The table lists the effective hole mass and minimum direct gap of 13 crystals of space group Cm, calculated at the PBE level with CP2K 2026.2. The crystal structures entering these calculations had been optimized with PBEsol.

```
crystal,hole mass (mₑ),minimum direct gap (eV)
YSc3Ga2N6,0.884,2.0
YSc3Al2N6,0.664,2.6
YSc3B2N6,1.533,2.3
Ba3HfTi2O9,1.175,2.4
Al4SbAs3,0.259,0.9
ZrTiN2O,0.862,1.5
Y2HfTiO7,1.548,4.4
Al2InP3,0.374,1.8
YAl2InO6,4.027,3.2
GaIn4AsP4,0.108,0.4
Al3Ga2P4N,0.315,1.1
Ga5InN6,0.388,1.3
Mg2Zn5O7,0.622,1.3
```

With some exceptions, the crystals with a larger minimum direct gap also show a larger effective hole mass. This tendency is not without exceptions. Although YSc3Al2N6 has the larger minimum direct gap (2.6 eV against 2.0 eV for YSc3Ga2N6), its effective hole mass of 0.664 mₑ is smaller than that of YSc3Ga2N6, 0.884 mₑ.

Likewise, Al2InP3 does not follow the trend when compared with Mg2Zn5O7: its minimum direct gap is larger (1.8 eV against 1.3 eV), whereas its effective hole mass, at 0.374 mₑ, is smaller than the 0.622 mₑ of Mg2Zn5O7. In the series YSc3B2N6 1.533 mₑ, YSc3Al2N6 0.664 mₑ, YSc3Ga2N6 0.884 mₑ, where a single element is replaced by the next member of its group, the effective hole mass does not change monotonically.